The following 8 films with (010) faces that contain sulfur are listed with their surface energy and mean nearest-neighbour distance, as calculated with PET-OMAD-S+D3(BJ) in the program UPET.

```
crystal          crystal structure   film  surface energy (J/m²)  mean nearest-neighbour distance (Å)
Na2In3AgS6(010)               C2/m  5.7 Å                  0.917                                2.545
Zn5TeSeS3(010)                Imm2  5.9 Å                  0.713                                2.321
AlAgSeS(010)                    Cc  8.2 Å                  0.698                                2.332
MgZnCd2S4(010)                  Cm  6.0 Å                  0.685                                2.357
SrSnS3(010)                   Pnma  3.9 Å                  0.574                                2.485
ZnCdHgS3(010)                 Imm2  4.0 Å                  0.533                                2.346
BaCSNCl(010)                P2_1/m  9.2 Å                  0.440                                1.946
Cs2HfS3(010)                P2_1/m  3.9 Å                  0.361                                2.705
```

Among these crystals, the surface energy is highest for Na2In3AgS6(010) and lowest for Cs2HfS3(010), at 0.917 J/m² and 0.361 J/m² respectively. There is no obvious connection here between the mean nearest-neighbour distance and the surface energy.